Below are 10 iron-doped crystals with their distance to the site's neighbours, density of states near the Fermi level and change in volume per atom. All values were calculated with PBEsol in VASP.

| crystal | crystal structure | defect | mean distance to neighbours (Å) | DOS within 0.4 eV of the Fermi level (states/eV per atom) | change in volume (%) |
|---|---|---|---|---|---|
| Sc3AlN | Pm-3m | Fe-doped, cell of 35 atoms | 3.0323 | 0.550 | -0.2 |
| Mg3AlPt2 | Fd-3m | Fe-doped, cell of 24 atoms | 2.7607 | 0.406 | -0.6 |
| Ru | fcc | Fe-doped, cell of 27 atoms | 2.6488 | 1.034 | -0.6 |
| CoNiSn4 | P4/mmm | Fe-doped, cell of 24 atoms | 2.6430 | 0.485 | -0.2 |
| Pt2Si | I4/mmm | Fe-doped, cell of 24 atoms | 2.6272 | 0.281 | -1.9 |
| AlCo | R-3m | Fe-doped, cell of 32 atoms | 2.5819 | 0.923 | 0.4 |
| Al2Cu | I4/mcm | Fe-doped, cell of 24 atoms | 2.4698 | 0.399 | -0.9 |
| Co3NiSi8 | Pm-3m | Fe-doped, cell of 24 atoms | 2.2928 | 0.312 | 0.2 |
| MnB2 | P6/mmm | Fe-doped, cell of 24 atoms | 2.2458 | 0.325 | -0.1 |
| AlGaAsN | P3m1 | Fe-doped, cell of 32 atoms | 2.2195 | 0.213 | -2.7 |

The distance to the site's neighbours is largest for Fe-doped Sc3AlN, at 3.0323 Å, and smallest for Fe-doped AlGaAsN, at 2.2195 Å. The table suggests that the density of states near the Fermi level tends to be higher in crystals whose distance to the site's neighbours is larger, at least as a rule. Fe-doped Mg3AlPt2 has a larger distance to the site's neighbours than Fe-doped AlCo (2.7607 Å against 2.5819 Å), but its density of states near the Fermi level, 0.406 states/eV per atom, is lower than that of Fe-doped AlCo, 0.923 states/eV per atom.